**Crystals that contain iodine, calculated volume per atom and band gap**

For 9 crystals that contain iodine, the volume per atom and band gap were computed at the PBEsol level in VASP and are listed here.

| crystal | structure | volume per atom (Å³) | band gap (eV) |
|---|---|---|---|
| KI | zinc blende | 60.8 | 3.93 |
| BAsI6 | Cm | 51.3 | 1.03 |
| PbI2 | CdI2 type | 41.8 | 2.12 |
| NaI | P6_3/mmc | 40.4 | 3.47 |
| ScGaI6 | P-1 | 40.2 | 1.24 |
| PbTeI6 | Cm | 37.5 | 0.00 |
| AgI | Imm2 | 33.5 | 1.18 |
| CuAgI2 | I-42d | 29.6 | 1.01 |
| CuI | NiAs type | 22.2 | 0.51 |

- The volume per atom ranged from 22.2 Å³ for CuI to 60.8 Å³ for KI.
- As a tendency, a larger volume per atom went with a larger band gap in this table.
- Comparing BAsI6 with NaI gave an exception. BAsI6 had a larger volume per atom, 51.3 Å³ against 40.4 Å³, and still a band gap that was smaller, 1.03 eV against 3.47 eV.
- NaI and ScGaI6 had nearly the same volume per atom (40.4 Å³ and 40.2 Å³) but clearly different band gaps (3.47 eV and 1.24 eV).

PBEsol usually gives band gaps smaller than those measured.